Here are the calculated density of states near the Fermi level and distance to the site's neighbours of 9 chromium-doped crystals. Method: PBEsol, run in the unnamed code.

```
crystal       crystal structure                      defect  DOS within 0.4 eV of the Fermi level (states/eV per atom)  mean distance to neighbours (Å)
TaSi2C3                    P3m1  Cr-doped, cell of 48 atoms                                                      0.189                            1.935
CoO                        R-3m  Cr-doped, cell of 28 atoms                                                      0.824                            1.979
Mn2Fe2CoNi11               Pmmm  Cr-doped, cell of 32 atoms                                                      0.987                            2.453
AlRu                  CsCl type  Cr-doped, cell of 32 atoms                                                      0.778                            2.534
Cu                          fcc  Cr-doped, cell of 27 atoms                                                      0.325                            2.541
Ir                          fcc  Cr-doped, cell of 27 atoms                                                      0.849                            2.660
MnPd                  CsCl type  Cr-doped, cell of 32 atoms                                                      0.672                            2.661
TiAl4Mo                    C2/m  Cr-doped, cell of 24 atoms                                                      0.532                            2.772
W                         Pm-3n  Cr-doped, cell of 32 atoms                                                      0.467                            2.772
```

We see no clear link between the density of states near the Fermi level and the distance to the site's neighbours here.